This table summarises the distance to the site's neighbours and change in volume per atom of 11 germanium-doped crystals. The values are not measured but were calculated with PET-OMat-S in UPET.

| crystal | crystal structure | defect | mean distance to neighbours (Å) | change in volume (%) |
|---|---|---|---|---|
| InBP2 | P3m1 | Ge-doped, cell of 36 atoms | 2.359 | -1.1 |
| Pd | fcc | Ge-doped, cell of 27 atoms | 2.762 | -0.3 |
| AlFe2O4 | spinel | Ge-doped, cell of 28 atoms | 1.800 | 2.2 |
| Fe11Si5 | Pm-3m | Ge-doped, cell of 32 atoms | 2.467 | 0.9 |
| PbTe | rock salt | Ge-doped, cell of 32 atoms | 3.178 | -0.4 |
| LaScAl2O6 | Imm2 | Ge-doped, cell of 40 atoms | 1.928 | 0.6 |
| BeSiAs2 | I-42d | Ge-doped, cell of 32 atoms | 2.314 | 0.2 |
| CaFeP2O7 | P-1 | Ge-doped, cell of 44 atoms | 1.767 | 1.7 |
| ThGa2 | I4_1/amd | Ge-doped, +1.6% biaxial strain in the (001) plane, cell of 30 atoms | 2.489 | 0.0 |
| GaAlSb2 | R3m | Ge-doped, cell of 28 atoms | 2.723 | 0.5 |
| Al4InSb5 | R3m | Ge-doped, cell of 30 atoms | 2.547 | -1.5 |

Crystals with a larger distance to the site's neighbours tend, on the whole, to have a smaller change in volume per atom. Ge-doped GaAlSb2 departs from this trend. Its distance to the site's neighbours is larger than that of Ge-doped InBP2 (2.723 Å against 2.359 Å), yet its change in volume per atom is larger (0.5 % against -1.1 %).

A mean distance to the site's neighbours of 1.832 Å is found for the 3 crystals that contain oxygen, as against 2.605 Å for the rest of the table. The distance to the site's neighbours is largest for Ge-doped PbTe, at 3.178 Å, and smallest for Ge-doped CaFeP2O7, at 1.767 Å.